**Computed electron affinity, minimum direct gap and ionisation energy for films with (010) faces**

The table that follows gathers 14 films with (010) faces together with their electron affinity, minimum direct gap and ionisation energy. The values are not measured but calculated, with LDA as implemented in SIESTA. The atomic positions and cell shapes are those obtained by an earlier relaxation with PBE.

```
crystal         crystal structure             film  electron affinity (eV)  minimum direct gap (eV)  ionisation energy (eV)
Li2TaNbO6(010)               Amm2            6.6 Å                    4.25                      3.7                   7.992
MgSiN2(010)                Pna2_1            6.5 Å                    2.84                      3.0                   5.522
Mg4Te3Se(010)                  Cm            4.5 Å                    3.15                      3.0                   6.129
TaNbO5(010)                P2_1/m            9.6 Å                    4.47                      1.9                   6.314
Ga2Se3(010)                    Cc            6.0 Å                    4.34                      1.5                   5.712
AlGaTlP3(010)                Imm2            4.0 Å                    4.06                      1.3                   5.407
Al6SbAs4P(010)                 Cm           18.4 Å                    4.47                      1.2                   5.269
AlGaInAs3(010)               Imm2            8.3 Å                    4.09                      1.1                   5.168
Si3Ge(010)                   Imm2  6.4 Å, H-capped                    3.93                      1.0                   4.760
Ga3InN4(010)                   Cm            8.3 Å                    4.74                      1.0                   5.777
Y2Sc3AlN6(010)               C2/m            9.7 Å                    2.02                      1.0                   2.723
GeSn(010)                  P2_1/m  6.6 Å, H-capped                    3.86                      0.9                   4.692
GaAlSb2(010)                   Cm           11.0 Å                    4.15                      0.7                   4.755
Sc2AlInN4(010)               C2/m            7.9 Å                    3.50                      0.6                   4.117
```

By and large, ionisation energy and minimum direct gap move in the same direction in this table. A counterexample: Ga3InN4(010) (ionisation energy 5.777 eV, minimum direct gap 1.0 eV) and AlGaTlP3(010) (ionisation energy 5.407 eV, minimum direct gap 1.3 eV). The ionisation energy of Ga3InN4(010) is higher, yet its minimum direct gap is smaller. The mean minimum direct gap is 1.0 eV for the 6 crystals that contain aluminium and 2.0 eV for all the others.